Maximum shift of a host atom, defect formation energy and outward shift of the neighbours of point defects in crystals that contain tellurium

We report here the maximum shift of a host atom, defect formation energy and outward shift of the neighbours of 13 point defects in crystals that contain tellurium, as calculated at the MACE-MPA-0 level in MACE 0.3.16.

| crystal | crystal structure | defect | max. shift of a host atom (Å) | defect formation energy (eV) | mean outward shift of neighbours (Å) |
|---|---|---|---|---|---|
| ReTeS | F-43m | Re-on-S antisite, cell of 24 atoms | 0.04 | 3.84 | -0.017 |
| Y8SbAs3Te4 | R-3m | Te vacancy (site 1 of 2), cell of 31 atoms | 0.14 | 3.60 | -0.120 |
| ZnCd3Te2Se2 | P3m1 | Cd-on-Se antisite (next to 1 Cd and 3 Zn), cell of 32 atoms | 0.19 | 2.51 | 0.131 |
| IrTe2 | Pa-3 | Te-on-Ir antisite, cell of 24 atoms | 0.23 | 2.49 | 0.226 |
| Zr6MnTe2 | P-62m | Mn-on-Te antisite, cell of 27 atoms | 0.12 | 2.41 | -0.090 |
| BiSbTeSe2 | – | Te vacancy (next to 4 Bi and 2 Sb), sheet, cell of 19 atoms | 0.22 | 1.59 | -0.098 |
| SnPbTe2 | R-3m | Pb-on-Te antisite, cell of 28 atoms | 0.06 | 1.56 | -0.025 |
| GeSb2Te3Se | – | Ge vacancy, sheet, cell of 27 atoms | 0.18 | 1.02 | -0.077 |
| Cd3HgTe2SeS | Cm | Hg vacancy, cell of 31 atoms | 0.39 | 0.96 | -0.191 |
| RuTe2 | Pa-3 | Ru vacancy, cell of 23 atoms | 0.03 | 0.44 | 0.025 |
| Zn2TeSe | R3m | Te-on-Se antisite, cell of 28 atoms | 0.15 | 0.41 | 0.128 |
| Ge2Sn4Te3Se3 | Pm | Ge vacancy (next to 1 Se and 5 Te), cell of 23 atoms | 0.36 | 0.13 | 0.026 |
| Ge3SnTe3Se | Pm | Se-on-Te antisite (site 1 of 3), cell of 32 atoms | 0.15 | -0.08 | -0.099 |

The Re-on-S antisite in ReTeS shows the highest defect formation energy (3.84 eV) and the Se-on-Te antisite in Ge3SnTe3Se the lowest (-0.08 eV). The data show no consistent trend linking the defect formation energy to the maximum shift of a host atom. Defect energies refer to neutral defects and to atoms exchanged with the pure elements.